The table below lists the density of states near the Fermi level and defect formation energy of 15 point defects in crystals that contain aluminium, all calculated with r2SCAN in the unnamed plane-wave code.

| crystal | crystal structure | defect | DOS within 0.4 eV of the Fermi level (states/eV per atom) | defect formation energy (eV) |
|---|---|---|---|---|
| Nb2AlC | P6_3/mmc | C vacancy, cell of 31 atoms | 0.39 | 2.6 |
| YAlRu3Si | P-6m2 | Ru-on-Al antisite, cell of 36 atoms | 0.89 | 2.2 |
| ThAl2Au2 | P4/nmm | Au vacancy (4-fold site), cell of 29 atoms | 0.44 | 2.0 |
| Zr2Al3Au | R-3m | Al-on-Au antisite, cell of 48 atoms | 0.63 | 0.3 |
| Al5Mo | R-3c | Al vacancy (next to 10 Al and 2 Mo), cell of 35 atoms | 0.20 | 0.9 |
| Al2Ga4PN5 | P3m1 | N vacancy (site 3 of 5), cell of 35 atoms | 0.10 | 3.5 |
| TaNbAl6 | Cmmm | Nb-on-Ta antisite, cell of 32 atoms | 0.13 | −0.5 |
| Th2AlH4 | I4/mcm | H vacancy, cell of 41 atoms | 0.27 | 0.7 |
| TiAl2 | Cmmm | Ti vacancy, cell of 35 atoms | 0.47 | 2.3 |
| TiAlIr2 | P4/mmm | Ir vacancy, cell of 31 atoms | 0.36 | 2.1 |
| NbAl6W | P4/mmm | Nb-on-Al antisite (next to 8 Al, 2 Nb and 2 W), cell of 32 atoms | 0.36 | 1.1 |
| Al4CoIr2 | R-3m | Al vacancy (11-fold site), cell of 27 atoms | 0.53 | 3.8 |
| AlIr | P3m1 | Ir vacancy (site 1 of 4), −3% biaxial strain in the (0001) plane, cell of 31 atoms | 0.47 | 1.3 |
| Zr3AlIn2 | P4/mmm | H interstitial, cell of 25 atoms | 0.58 | −0.1 |
| Al2CuIr | Cmme | Al vacancy (12-fold site), cell of 31 atoms | 0.20 | 2.3 |

If we sort the crystals by density of states near the Fermi level, their defect formation energy follows no clear pattern. The defect formation energy is highest for the Al vacancy in Al4CoIr2, at 3.8 eV, and lowest for the Nb-on-Ta antisite in TaNbAl6, at −0.5 eV.

Defect energies are for atoms exchanged with the pure elements, and the defects are neutral.